**Computed volumes per atom of crystals of space group I-43m that contain selenium**

For 6 crystals of space group I-43m that contain selenium, volumes per atom were calculated with PET-MAD-S 1.6 in UPET 0.3.1 and are given in the table. Mean atomic masses were taken from the formulas and were not a result of the calculations.

<table>
<tr><th>crystal</th><th>volume per atom (Å³)</th><th>mean atomic mass (u)</th></tr>
<tr><td>TaTl3Se4</td><td>31.7</td><td>138.75</td></tr>
<tr><td>NbTl3Se4</td><td>31.6</td><td>127.74</td></tr>
<tr><td>VTl3Se4</td><td>30.1</td><td>122.50</td></tr>
<tr><td>VAg3Se4</td><td>21.3</td><td>86.30</td></tr>
<tr><td>VCu3Se4</td><td>18.3</td><td>69.68</td></tr>
<tr><td>Na3VSe4</td><td>24.6</td><td>54.47</td></tr>
</table>

At the top of the range in volume per atom stood TaTl3Se4 with 31.7 Å³, and at the bottom VCu3Se4 with 18.3 Å³. In most pairs of crystals, the one with the higher mean atomic mass also had the larger volume per atom. Against this tendency, VAg3Se4 had a higher mean atomic mass than Na3VSe4 (86.30 u and 54.47 u) but a smaller volume per atom (21.3 Å³ and 24.6 Å³). Crystals that contain thallium, 3 in all, averaged 31.1 Å³ in volume per atom, against 21.4 Å³ for the remaining ones.